# Computed band gaps of crystals of space group I4_1/a

Listed here are 9 crystals of space group I4_1/a together with their band gaps. The calculations used MS2 as implemented in VASP 6.6.1. The structures used here had earlier been relaxed with PBEsol. The column of mean atomic mass is taken from the formulas alone.

| crystal | band gap (eV) | mean atomic mass (u) |
|---|---|---|
| WPbO4 | 3.1 | 75.8 |
| CaMoSe4 | 0.1 | 75.3 |
| CaMoS4 | 0.6 | 44.0 |
| ZrGeO4 | 4.3 | 38.0 |
| YVO4 | 3.1 | 34.0 |
| ZrTiO4 | 3.5 | 33.8 |
| CaMoO4 | 3.6 | 33.3 |
| NaTcO4 | 3.1 | 30.7 |
| VAlO4 | 2.1 | 23.7 |

The largest band gap in the table belongs to ZrGeO4, at 4.3 eV, and the smallest to CaMoSe4, at 0.1 eV. Mean atomic mass does not follow band gap in any clear way here.

Split by whether they contain calcium, the crystals differ in mean band gap: 1.4 eV for those 3, 3.2 eV for the others. CaMoO4 3.6 eV, CaMoS4 0.6 eV, CaMoSe4 0.1 eV: one element steps down its group, and the band gap goes down with each step.